Table of elastic constant C12, elastic constant C11 and minimum optical phonon frequency for crystals of space group P3m1

Calculations with MACE-MPA-0 in MACE 0.3.16 provided the elastic constant C12, elastic constant C11 and minimum optical phonon frequency of the 11 crystals of space group P3m1 listed here.

```
crystal     C12 (GPa)  C11 (GPa)  min. optical phonon at Γ (cm⁻¹)
LiYSeO             69      100.7                            74.12
Al2SbP             51      108.3                            85.05
TaNbN             171      401.5                           111.55
LuBiO3            152      198.0                            74.52
AlGa2BN4          238      234.2                            99.56
ZnPbAsP            38       89.2                            48.97
Zn2CdSnO4          73      115.1                            17.48
Cd6TeSe4S          33       57.5                            20.61
MgCd2Cu3O6        123      116.9                            24.01
Zr5NbC3N3         153      473.3                            80.99
InAlN2            102      232.5                           139.90
```

Of the crystals listed, InAlN2 has the highest minimum optical phonon frequency (139.90 cm⁻¹) and Zn2CdSnO4 the lowest (17.48 cm⁻¹). As a tendency, the elastic constant C11 is higher for the crystals with a higher minimum optical phonon frequency. ZnPbAsP does not follow this tendency: its minimum optical phonon frequency is higher than that of Zn2CdSnO4 (48.97 cm⁻¹ compared with 17.48 cm⁻¹), yet its elastic constant C11 is lower (89.2 GPa compared with 115.1 GPa). The same holds for InAlN2 relative to Zr5NbC3N3: the minimum optical phonon frequency is higher for InAlN2 (139.90 cm⁻¹ vs. 80.99 cm⁻¹), whereas the elastic constant C11 is lower (232.5 GPa vs. 473.3 GPa).